Crystals of three elements and their elastic constant C13 and shear modulus

Below, 11 crystals of three elements are compared by their elastic constant C13 and shear modulus. Every entry is a calculated result, obtained with SevenNet-l3i5 in SevenNet.

```
crystal            C13 (GPa)  shear modulus (GPa)
Co2PtIr (I-4m2)          222                80.93
ZnSiN2 (P3m1)            101                79.76
Ti3Co8Mo (R3m)           148                78.20
AlCuO2 (R-3m)             95                72.28
NbSiC2 (R3m)             124                66.93
Al4AsP3 (P-4m2)           66                39.09
YGaPt2 (P6_3/mmc)         89                29.00
Mg4Sb2O (I4/mmm)          51                22.23
SiGe3Sn2 (P3m1)           41                18.27
ZnGeH6 (R-3)              19                13.77
HfGe3Sn4 (P3m1)           52                 8.88
```

A higher shear modulus usually goes together with a higher elastic constant C13 in this table. SiGe3Sn2 and HfGe3Sn4 run against this tendency. SiGe3Sn2 has the higher shear modulus (18.27 GPa against 8.88 GPa), yet its elastic constant C13 is lower (41 GPa against 52 GPa).

The mean shear modulus is 13.64 GPa for the 3 crystals that contain germanium. It is 58.55 GPa for all other crystals in the table. The shear modulus hardly separates Co2PtIr (80.93 GPa) from ZnSiN2 (79.76 GPa). The elastic constant C13 does, with 222 GPa against 101 GPa. The shear modulus ranges from 8.88 GPa for HfGe3Sn4 to 80.93 GPa for Co2PtIr.